### Density of states near the Fermi level and degree of spin polarisation near the Fermi level of crystals that contain iron

We calculated the density of states near the Fermi level and degree of spin polarisation near the Fermi level of 9 crystals that contain iron with PBEsol. The runs were done in GPAW 26.7.0. The table shows the results.

```
crystal           DOS within 0.2 eV of the Fermi level (states/eV per atom)  degree of spin polarisation (%)
FeSbO3 (R3c)                                                          0.523                            47.14
SrFeTeO (Cmcm)                                                        0.638                            57.11
MnFePb4 (I422)                                                        0.741                            29.84
Fe2Ni5Pd (Pmmm)                                                       0.745                            59.32
Nb2FeRu (P4/mmm)                                                      0.842                            34.29
Fe4P (Pm-3m)                                                          1.113                            57.47
VFeCu2Sb2 (P4mm)                                                      1.188                            14.95
V2FeRu (P4/mmm)                                                       1.238                            44.10
FeNi6Pt (Pmm2)                                                        1.251                            69.43
```

The density of states near the Fermi level varies without a clear pattern as the degree of spin polarisation near the Fermi level changes.